This table covers ionisation energy and band gap for 9 films that contain cadmium. The numbers come from calculations. They were run in VASP 6.6.1 with r2SCAN+rVV10. These calculations used fixed structures. They had been relaxed earlier with r2SCAN.

```
crystal,crystal structure,film,ionisation energy (eV),band gap (eV)
Cd2HgTe2S(010),Imm2,6.7 Å,5.411,1.020
CdPbSeS(11-20),P3m1,8.1 Å,5.608,1.729
Cd2TeSe(100),Pmn2_1,4.5 Å,5.822,2.303
Cd5TeSe2S2(100),I-4m2,8.6 Å,5.664,1.496
CdTe(10-10),wurtzite,4.0 Å,5.568,2.124
MgCdSe2(11-20),R3m,10.8 Å,6.204,2.306
CdO(11-20),wurtzite,7.3 Å,6.054,0.960
CdSe(110),zinc blende,10.8 Å,5.957,1.603
MgCd2C3N6(010),C2/m,15.5 Å,5.075,2.568
```

The top value of the ionisation energy belongs to MgCdSe2(11-20): 6.204 eV. The bottom value belongs to MgCd2C3N6(010): 5.075 eV. There is no clear trend between the band gap and the ionisation energy. High and low values are mixed. 5 of the crystals contain selenium. Their mean ionisation energy is 5.851 eV. For the others it is 5.527 eV.